# Films with (010) faces: electron affinity, ionisation energy and minimum direct gap

This entry collects calculated values of the electron affinity, ionisation energy and minimum direct gap for 16 films with (010) faces. All calculations were carried out in CP2K at the PBE+D3 level. All structures used here were previously relaxed with PBE.

```
crystal               crystal structure                     film  electron affinity (eV)  ionisation energy (eV)  minimum direct gap (eV)
BaCa2F6(010)                       Immm                   11.7 Å                   1.883                   7.005                      5.2
SiO2(010)                        Pna2_1                    7.1 Å                   4.239                   8.112                      3.9
SiCO4(010)                           Cc                   11.7 Å                   5.443                   8.450                      3.0
Cd3HgSe2S2(010)                      Cm                    4.3 Å                   3.877                   5.960                      2.1
GaInS3(010)                          Cm                    5.8 Å                   4.352                   6.221                      1.9
Al2Ga2InAs5(010)                     Cm                    4.1 Å                   3.668                   5.417                      1.8
BaSeS(010)                           Cc                    9.9 Å                   3.261                   4.399                      1.1
CuSbS2(010)                        Pnma                    7.7 Å                   4.339                   5.082                      1.1
GaInAsP(010)                         Cm                   10.3 Å                   4.091                   5.160                      1.1
Al5Ga5In5As9P6(010)                   –   10 Å, P at the surface                   4.309                   5.129                      0.9
Bi3SbTe5Se(010)                      Cm                    8.6 Å                   4.138                   4.973                      0.9
AlGa3Bi2As2(010)                     Cm                   10.8 Å                   4.071                   4.515                      0.4
Al5Ga5In5Sb6As9(010)                  –  10 Å, Sb at the surface                   4.063                   4.339                      0.4
CuBiTeSe(010)                    Pmc2_1                    8.7 Å                   4.486                   4.643                      0.4
KSb(010)                         P2_1/c                    7.1 Å                   2.915                   3.130                      0.3
Ag2O3(010)                         Fdd2                    6.5 Å                   6.806                   6.955                      0.3
```

Taken as a whole, the data suggest that a higher ionisation energy is usually accompanied by a larger minimum direct gap. An exception is Ag2O3(010) compared with BaSeS(010): its ionisation energy is higher, 6.955 eV against 4.399 eV, yet its minimum direct gap, 0.3 eV, is smaller than the 1.1 eV of BaSeS(010). A similar ionisation energy does not imply a similar minimum direct gap: BaCa2F6(010) and Ag2O3(010), at 7.005 eV and 6.955 eV, have minimum direct gap values of 5.2 eV and 0.3 eV.